### Calculated net spin moment per atom, mean nearest-neighbour distance and density of states near the Fermi level for single layers

What follows is a table of 9 single layers. The net spin moment per atom, mean nearest-neighbour distance and density of states near the Fermi level in it were calculated at the PBEsol level with VASP.

```
crystal	net moment per atom (μB)	mean nearest-neighbour distance (Å)	DOS within 0.2 eV of the Fermi level (states/eV per atom)
CrAlP2S6	0.12	2.174	0.335
CrWSn2Te6	0.25	2.739	0.730
NbVTe4	0.28	2.716	0.595
VSbAs2Cl2	0.30	2.627	0.535
NiIF	0.58	2.320	0.436
LaNdI4	0.70	3.315	1.073
MnFeTe2	0.95	2.545	0.616
VMn2SbSe5	1.27	2.620	0.524
Fe2BiCl	1.28	2.485	0.473
```

The highest density of states near the Fermi level in the table belongs to LaNdI4 (1.073 states/eV per atom). The lowest belongs to CrAlP2S6 (0.335 states/eV per atom). There is a general tendency for the density of states near the Fermi level to be higher when the mean nearest-neighbour distance is larger, but it is a tendency, not a strict rule. For VSbAs2Cl2 and MnFeTe2, the mean nearest-neighbour distance is 2.627 Å and 2.545 Å, and the density of states near the Fermi level is 0.535 states/eV per atom and 0.616 states/eV per atom. Here the crystal with the larger mean nearest-neighbour distance has the lower density of states near the Fermi level, against the tendency.